Computed band gap and effective electron mass for a set of crystals that contain phosphorus

We compute the band gap and effective electron mass of 8 crystals that contain phosphorus with AM05, using VASP 6.6.1, and collect the results in the table below. All calculations use structures that we first relax with PBEsol. The mean atomic mass column reflects the composition only and is not a result of the calculations.

```
crystal     structure  mean atomic mass (u)  band gap (eV)  electron mass (mₑ)
AlGa4As3P2      I-4m2                 59.26            1.3               0.082
AlGa2In3P6         C2                 58.06            1.3               0.113
BaLi4P2      I4_1/amd                 32.43            1.2               0.651
B3PN2           I-4m2                 15.24            1.1               0.412
YAlGa2P4           Pm                 47.40            0.9               0.124
Ga3In2P5          R3m                 59.37            0.8               0.122
Ga4InAs2P3        R3m                 63.65            0.8               0.071
AlInB2P4         Amm2                 35.91            0.3               0.500
```

A higher mean atomic mass mostly goes with a smaller effective electron mass in this set. The trend does not hold for BaLi4P2 and B3PN2. Although the mean atomic mass of BaLi4P2 is higher (32.43 u against 15.24 u), its effective electron mass is larger (0.651 mₑ against 0.412 mₑ). The effective electron mass ranges from 0.071 mₑ for Ga4InAs2P3 to 0.651 mₑ for BaLi4P2.